Consider 9 crystals of two elements. For each of them, net spin moment per atom, density of states near the Fermi level and degree of spin polarisation near the Fermi level were calculated with rSCAN, using VASP, and the results are collected in the table. These values were computed on structures relaxed beforehand with PBEsol.

\begin{tabular}{lrrr}
\hline
crystal & net moment per atom (μB) & DOS within 0.2 eV of the Fermi level (states/eV per atom) & degree of spin polarisation (\%) \\
\hline
NiCu (Pmmn) & 0.2 & 0.90 & 59.7 \\
CoPd3 (P4/mmm) & 0.8 & 0.81 & 63.3 \\
CoCu (C2) & 0.9 & 0.57 & 52.5 \\
AlFe (P2\_13) & 1.0 & 0.45 & 62.1 \\
CoPt (Imm2) & 1.2 & 0.67 & 61.7 \\
CoRh (P3m1) & 1.2 & 1.16 & 19.5 \\
MnFe3 (P4/mmm) & 1.9 & 0.63 & 30.9 \\
Fe3Co (P4/mmm) & 2.4 & 0.35 & 30.4 \\
GdGa (CsCl type) & 3.6 & 0.44 & 23.9 \\
\hline
\end{tabular}

As a rule, though not without exceptions, a higher degree of spin polarisation near the Fermi level goes with a smaller net spin moment per atom in this table. Compare AlFe with NiCu. With 62.1 % against 59.7 %, AlFe has the higher degree of spin polarisation near the Fermi level, and still its net spin moment per atom is larger: 1.0 μB against 0.2 μB. The degree of spin polarisation near the Fermi level ranges from 19.5 % for CoRh up to 63.3 % for CoPd3.